The following table collects the calculated longitudinal speed of sound and elastic constant C11 of 12 crystals that contain aluminium. The calculations were carried out in SevenNet at the SevenNet-l3i5 level.

```
crystal    structure  longitudinal speed of sound (km/s)  C11 (GPa)
Ti4AlN5         R-3m                                9.69     471.54
LuScAl2O6       P3m1                                5.35     292.38
AlCuO2          R-3m                                7.34     276.60
Sr2AlBiO6     P4/mmm                                6.16     259.24
NbAlPb2O6      Fm-3m                                5.72     253.17
Al2Co2Cu      I4/mmm                                6.06     203.46
AlNi       CsCl type                                6.14     190.75
AlBi3O6           R3                                3.63     162.67
Al5Ni2      P6_3/mmc                                6.22     146.22
AlW4S8         F-43m                                4.29     136.62
AlAgAu           R3m                                3.45     107.79
AlAg2BSe4        I-4                                3.88      80.29
```

Crystals with a higher longitudinal speed of sound tend to have a higher elastic constant C11 as well. Of Al5Ni2 and LuScAl2O6, it is Al5Ni2 that has the higher longitudinal speed of sound (6.22 km/s, against 5.35 km/s for LuScAl2O6). Its elastic constant C11, however, is lower: 146.22 GPa against 292.38 GPa. Of all crystals listed, Ti4AlN5 has the highest longitudinal speed of sound (9.69 km/s) and AlAgAu the lowest (3.45 km/s).